Results for films that contain cadmium (electron affinity and minimum direct gap)

What follows are calculated electron affinity and minimum direct gap for 12 films that contain cadmium. I did the calculations in VASP at the HSE06 level.

| crystal | crystal structure | film | electron affinity (eV) | minimum direct gap (eV) |
|---|---|---|---|---|
| CdCN2(11-20) | R-3m | 15.9 Å | 2.21 | 3.37 |
| Mg2CdHgTe4(11-20) | P3m1 | 4.6 Å | 3.06 | 3.00 |
| Mg2CdSeS2(100) | Cmc2_1 | 12.3 Å | 3.24 | 3.57 |
| CdZnS2(110) | I-42d | 4.0 Å | 3.28 | 3.46 |
| MgZn3Cd2S6(10-10) | P31m | 11.7 Å | 3.49 | 3.36 |
| Zn4CdTeSe4(11-20) | R3m | 8.2 Å | 3.56 | 2.45 |
| CdSn4Se5(100) | I4/m | 9.3 Å | 3.61 | 1.46 |
| Cd2SeS(110) | I-42d | 6.3 Å | 3.77 | 2.54 |
| CdGeN2(010) | Pna2_1 | 13.7 Å | 4.18 | 2.28 |
| CdHg2Se2S(100) | Cmc2_1 | 19.2 Å | 4.86 | 1.21 |
| Mg2ZnCdSe4(100) | I-42m | 14.8 Å | 5.15 | 1.54 |
| CdSnO3(11-20) | R3c | 11.1 Å | 5.25 | 2.22 |

The spread in minimum direct gap is set by Mg2CdSeS2(100), at 3.57 eV, and CdHg2Se2S(100), at 1.21 eV. As far as I can see, minimum direct gap tends to drop as electron affinity rises in this set. Mg2CdSeS2(100) and CdCN2(11-20) don't fit the trend. Although Mg2CdSeS2(100) has the larger electron affinity (3.24 eV versus 2.21 eV), its minimum direct gap is larger: 3.57 eV against 3.37 eV. I averaged the minimum direct gap separately: 2.13 eV for the 6 crystals that contain selenium, and 2.95 eV for the rest. The minimum direct gap of Zn4CdTeSe4(11-20) is 2.45 eV and that of CdSn4Se5(100) is 1.46 eV, even though their electron affinities are nearly equal (3.56 eV and 3.61 eV).